# Band gaps calculated for crystals that contain scandium

For 19 crystals that contain scandium, the band gaps were calculated with HSE03, using the unnamed plane-wave code. The results are given in the table below. The structures used here come from an earlier relaxation with PBE. Unlike the other columns, the mean atomic mass comes from the formula alone, not from the calculations.

| crystal | structure | mean atomic mass (u) | band gap (eV) |
|---|---|---|---|
| Sc2AlBiO6 | R3 | 42.19 | 3.418 |
| BaLiScTeO6 | F-43m | 41.28 | 2.568 |
| ScAgO2 | P6_3/mmc | 46.21 | 3.288 |
| Sc3In2N5 | I4/mmm | 43.45 | 1.323 |
| ScAlP2 | P3m1 | 33.47 | 2.310 |
| ScAlIn2N4 | P-42m | 44.70 | 2.225 |
| Sc3AlInN5 | R3m | 34.67 | 1.830 |
| ScAlGa6O12 | P1 | 34.11 | 3.999 |
| ScTaPb2O6 | Amm2 | 73.63 | 3.692 |
| LuSc2AlO6 | R3 | 38.79 | 6.016 |
| Sc2AlInO6 | R3 | 32.77 | 4.968 |
| ScGaInAs3 | I4mm | 75.71 | 0.000 |
| YSc4AlN6 | C2 | 31.65 | 1.129 |
| ScAlGa2N4 | P-42m | 33.43 | 3.435 |
| ScHfN2 | P4/mmm | 62.87 | 0.000 |
| YScTa2O8 | C2 | 51.98 | 5.188 |
| Sc3AlGaN5 | R3m | 30.16 | 1.644 |
| Sc3Ga2N5 | I4/mmm | 34.43 | 1.368 |
| Sc2P3H3O9 | P6_3/m | 19.40 | 6.379 |

There is no clear connection between the band gap and the mean atomic mass of these crystals. Taking the 9 crystals that contain oxygen as one group, their mean band gap is 4.391 eV. The remaining crystals have a mean of 1.526 eV.